Calculated ionisation energy and minimum direct gap of films that contain gallium

In the table that follows, 12 films that contain gallium are listed together with their ionisation energy and minimum direct gap, as calculated with SCAN in VASP 6.6.1. The structures used here had previously been relaxed with PBEsol.

| crystal | crystal structure | film | ionisation energy (eV) | minimum direct gap (eV) |
|---|---|---|---|---|
| Sc2AlGaN4(110) | P4/mmm | 4.3 Å | 3.8 | 0.70 |
| GaSb(110) | zinc blende | 10.8 Å | 4.6 | 0.80 |
| Ga3Sb2As(100) | I-4m2 | 8.5 Å | 4.7 | 0.51 |
| Ga2CuAgO4(11-20) | P-6m2 | 7.5 Å | 4.8 | 0.60 |
| GaInAs2(11-20) | R3m | 4.2 Å | 5.3 | 1.96 |
| Ga3AsP2(100) | I-4m2 | 5.8 Å | 5.4 | 0.99 |
| GaIn3N4(010) | Cm | 6.9 Å | 5.6 | 0.96 |
| Al2Ga2InP5(100) | Imm2 | 3.9 Å | 5.7 | 2.12 |
| GaInN2(010) | Cm | 6.7 Å | 5.7 | 1.15 |
| GaInSeS(100) | Pmn2_1 | 7.7 Å | 6.0 | 1.46 |
| Al2GaInP4(11-20) | P3m1 | 3.9 Å | 6.1 | 2.42 |
| Al3GaO6(0001) | – | 9 Å, Ga at the surface | 6.7 | 4.51 |

- The values of the minimum direct gap extend from 0.51 eV, obtained for Ga3Sb2As(100), up to 4.51 eV, obtained for Al3GaO6(0001).
- The minimum direct gap and the ionisation energy are broadly related in the same sense, a larger minimum direct gap usually going with a higher ionisation energy.
- The tendency does not hold for Sc2AlGaN4(110) and Ga3Sb2As(100). Here Sc2AlGaN4(110) has the larger minimum direct gap (0.70 eV, against 0.51 eV for Ga3Sb2As(100)), but its ionisation energy, 3.8 eV, is lower than the 4.7 eV found for Ga3Sb2As(100).
- When the 4 crystals that contain aluminium are taken separately, their minimum direct gaps average 2.44 eV. The other crystals average 1.05 eV.